This table contains calculated values of mean nearest-neighbour distance and density for 6 crystals of space group P4/mmm that contain palladium. The calculations used MEAM and were carried out in LAMMPS. Mean atomic mass is listed for reference. It is determined by the formula and not by the calculations.

| crystal | mean nearest-neighbour distance (Å) | density (g/cm³) | mean atomic mass (u) |
|---|---|---|---|
| Ti3Pd5 | 2.6944 | 9.2 | 84.5 |
| Co5Pd | 2.5132 | 9.5 | 66.8 |
| Ni3Pd | 2.5270 | 9.7 | 70.6 |
| FePd | 2.6617 | 9.9 | 81.1 |
| Cu3Pd | 2.5545 | 10.2 | 74.3 |
| CoPd | 2.6310 | 10.6 | 82.7 |

The largest value of mean nearest-neighbour distance is found for Ti3Pd5, the smallest for Co5Pd. The two values are 2.6944 Å and 2.5132 Å. On the whole, mean nearest-neighbour distance follows mean atomic mass. Entries with a higher mean atomic mass mostly show a larger mean nearest-neighbour distance. Compare CoPd (mean atomic mass 82.7 u, mean nearest-neighbour distance 2.6310 Å) with FePd (mean atomic mass 81.1 u, mean nearest-neighbour distance 2.6617 Å). Here the crystal with the higher mean atomic mass has the smaller mean nearest-neighbour distance.